### Volume per atom and lattice parameter b across crystals of space group Immm that contain carbon

Let's start with the table. It has 17 crystals of space group Immm that contain carbon, and the volume per atom and lattice parameter b for each come from calculations with PET-MAD-S 1.6 in UPET.

```
crystal   volume per atom (Å³)  b (Å)
Ta2NbC3                 11.164   4.47
TaV2C3                   9.725   4.29
Zr2NbC3                 12.375   4.63
Sc3CoC4                 11.012   4.31
TaNb2CN2                11.038   4.42
Ta3W2C5                 10.771   4.42
ZrHf2C3                 12.714   4.67
Hf2NbCN2                11.637   4.47
Nb3CN2                  11.069   4.42
TiTa2C3                 10.801   4.42
Ti4VCN4                  9.486   4.22
Zr2HfCN2                12.291   4.61
Hf2Ta3C5                11.593   4.52
Ta3Mo2C5                10.804   4.43
Sc3RuC4                 11.512   4.49
ZrNb2C3                 11.778   4.55
Hf4WC5                  11.922   4.56
```

For lattice parameter b, the two ends are ZrHf2C3 at 4.67 Å and Ti4VCN4 at 4.22 Å. A crystal with a larger volume per atom here usually also has a larger lattice parameter b, though it isn't a strict rule. Against the trend, Sc3CoC4 has a larger volume per atom than Ta3W2C5, 11.012 Å³ against 10.771 Å³, and a lattice parameter b that is smaller, 4.31 Å against 4.42 Å. Going by the trend, Nb3CN2 has the larger volume per atom, 11.069 Å³ against 10.804 Å³ for Ta3Mo2C5, so one would expect the usual ordering in lattice parameter b. It does not hold here either, since 4.42 Å for Nb3CN2 is smaller than 4.43 Å for Ta3Mo2C5. For the lattice parameter b, the 4 crystals that contain zirconium give a mean of 4.62 Å, and all the others a mean of 4.42 Å.